## Values of elastic constant C44, longitudinal speed of sound, elastic constant C12 and maximum zone-centre phonon frequency without LO shift for crystals of space group R-3m

The table lists the elastic constant C44, longitudinal speed of sound, elastic constant C12 and maximum zone-centre phonon frequency without LO shift of 9 crystals of space group R-3m, calculated with PET-OMat-S in UPET 0.3.1.

```json
[
  {"crystal": "Mn2TeS", "C44 (GPa)": 38.77, "longitudinal speed of sound (km/s)": 4.0, "C12 (GPa)": 32.22, "max. phonon at Γ, no LO shift (cm⁻¹)": 233},
  {"crystal": "TbLuTe2", "C44 (GPa)": 50.21, "longitudinal speed of sound (km/s)": 3.3, "C12 (GPa)": 36.80, "max. phonon at Γ, no LO shift (cm⁻¹)": 147},
  {"crystal": "ScVAs2", "C44 (GPa)": 73.92, "longitudinal speed of sound (km/s)": 5.2, "C12 (GPa)": 55.65, "max. phonon at Γ, no LO shift (cm⁻¹)": 250},
  {"crystal": "Mg3Zn2O5", "C44 (GPa)": 65.41, "longitudinal speed of sound (km/s)": 7.4, "C12 (GPa)": 92.32, "max. phonon at Γ, no LO shift (cm⁻¹)": 638},
  {"crystal": "CrCo3", "C44 (GPa)": 89.27, "longitudinal speed of sound (km/s)": 5.7, "C12 (GPa)": 114.68, "max. phonon at Γ, no LO shift (cm⁻¹)": 244},
  {"crystal": "Rh4PbAs", "C44 (GPa)": 52.98, "longitudinal speed of sound (km/s)": 4.2, "C12 (GPa)": 140.19, "max. phonon at Γ, no LO shift (cm⁻¹)": 279},
  {"crystal": "Sc2CN", "C44 (GPa)": 105.32, "longitudinal speed of sound (km/s)": 8.5, "C12 (GPa)": 152.45, "max. phonon at Γ, no LO shift (cm⁻¹)": 583},
  {"crystal": "Ni6Pt", "C44 (GPa)": 80.37, "longitudinal speed of sound (km/s)": 5.5, "C12 (GPa)": 152.48, "max. phonon at Γ, no LO shift (cm⁻¹)": 291},
  {"crystal": "Nb3V2CN4", "C44 (GPa)": 114.72, "longitudinal speed of sound (km/s)": 7.4, "C12 (GPa)": 176.58, "max. phonon at Γ, no LO shift (cm⁻¹)": 642}
]
```

- The longitudinal speed of sound ranges from 3.3 km/s for TbLuTe2 to 8.5 km/s for Sc2CN.
- A higher longitudinal speed of sound mostly goes with a higher elastic constant C44.
- An exception is Mg3Zn2O5: its longitudinal speed of sound is higher than that of Ni6Pt (7.4 km/s against 5.5 km/s), yet its elastic constant C44 is lower (65.41 GPa against 80.37 GPa).